# Table of substitution energy and change in volume per atom for tin-doped crystals

This table covers 14 tin-doped crystals. Its columns give the substitution energy and change in volume per atom. The numbers come from MACE-MPA-0 calculations run in MACE 0.3.16.

```
crystal,crystal structure,defect,substitution energy (eV),change in volume (%)
Th3Tl5,Cmcm,"Sn-doped, cell of 32 atoms",-0.677,-0.111
Li3TlTe3,Pm-3m,"Sn-doped, cell of 56 atoms",-0.599,-0.447
La2GaIn,P4/mmm,"Sn-doped, cell of 32 atoms",-0.193,0.946
GaIn5N6,P31m,"Sn-doped, cell of 36 atoms",0.489,-0.202
Al2InP3,Cmc2_1,"Sn-doped, cell of 36 atoms",0.515,-0.158
In2Ge2O7,Fd-3m,"Sn-doped, cell of 44 atoms",0.644,0.162
Al3Ru2,I4/mmm,"Sn-doped, cell of 25 atoms",1.286,1.613
MgGa2O4,Imma,"Sn-doped, cell of 56 atoms",1.488,1.571
TiPt3,Cu3Au type,"Sn-doped, cell of 32 atoms",1.529,1.147
AlGaO3,R-3,"Sn-doped, cell of 40 atoms",1.676,2.160
Cs2AlAgCl6,Fm-3m,"Sn-doped, cell of 40 atoms",1.731,5.739
TaNbC2,P-6m2,"Sn-doped, cell of 36 atoms",3.542,0.594
SiO2,P4_2/mnm,"Sn-doped, cell of 48 atoms",4.667,3.222
BN,zinc blende,"Sn-doped, cell of 54 atoms",10.579,4.444
```

A pattern appears when we sort by substitution energy. As the substitution energy becomes higher, the change in volume per atom mostly becomes larger. Some crystals may break the pattern. Here is one exception. The substitution energy of Sn-doped TaNbC2 is 3.542 eV, and that of Sn-doped Al3Ru2 is 1.286 eV. So Sn-doped TaNbC2 has the higher substitution energy. But the change in volume per atom of Sn-doped TaNbC2 is smaller: 0.594 %, compared with 1.613 % for Sn-doped Al3Ru2. Which crystal has the highest substitution energy? The answer is Sn-doped BN, with 10.579 eV. The lowest substitution energy is found for Sn-doped Th3Tl5, with −0.677 eV.

All defects here are neutral. Their energies assume that atoms are exchanged with the pure elements.